### Effective hole mass and minimum direct gap in crystals that contain oxygen

Calculations with r2SCAN+D3(BJ) in VASP gave the effective hole mass and minimum direct gap of 13 crystals that contain oxygen. The table shows the results. All structures were first relaxed with PBE. The calculations here used those structures. The column for mean atomic mass does not come from the calculations. It is taken from the formula.

| crystal | hole mass (mₑ) | minimum direct gap (eV) | mean atomic mass (u) |
|---|---|---|---|
| RbAu3O2 (P-3m1) | 0.66 | 2.194 | 118.06 |
| Bi2SeO2 (I4/mmm) | 0.52 | 1.663 | 105.79 |
| RbAg3O2 (P-3m1) | 0.79 | 1.619 | 73.51 |
| MgCdSn2O6 (R3) | 2.28 | 2.280 | 47.01 |
| LaLuAl2O6 (I-42m) | 1.14 | 4.362 | 46.38 |
| SiGeSn2O8 (P2/m) | 1.46 | 1.849 | 38.84 |
| GeO2 (I-4m2) | 4.87 | 4.247 | 34.88 |
| AlGa3O6 (R3) | 1.50 | 3.868 | 33.21 |
| MgGeO3 (C2/m) | 2.99 | 3.385 | 28.99 |
| Si3GeO8 (C2/m) | 1.30 | 4.327 | 23.74 |
| RbLi3O2 (P-3m1) | 6.47 | 2.384 | 23.05 |
| MgSiO3 (C2/m) | 2.71 | 5.487 | 20.08 |
| CO2 (I-4m2) | 2.15 | 8.721 | 14.67 |

Of all crystals here, RbLi3O2 has the largest effective hole mass, with 6.47 mₑ. At the other end is Bi2SeO2, with 0.52 mₑ. Crystals with a higher mean atomic mass mostly have a smaller effective hole mass. MgCdSn2O6 and Si3GeO8 break the pattern. The mean atomic mass is 47.01 u for MgCdSn2O6 and 23.74 u for Si3GeO8. The effective hole mass is 2.28 mₑ for MgCdSn2O6 and 1.30 mₑ for Si3GeO8, so that of MgCdSn2O6 is larger.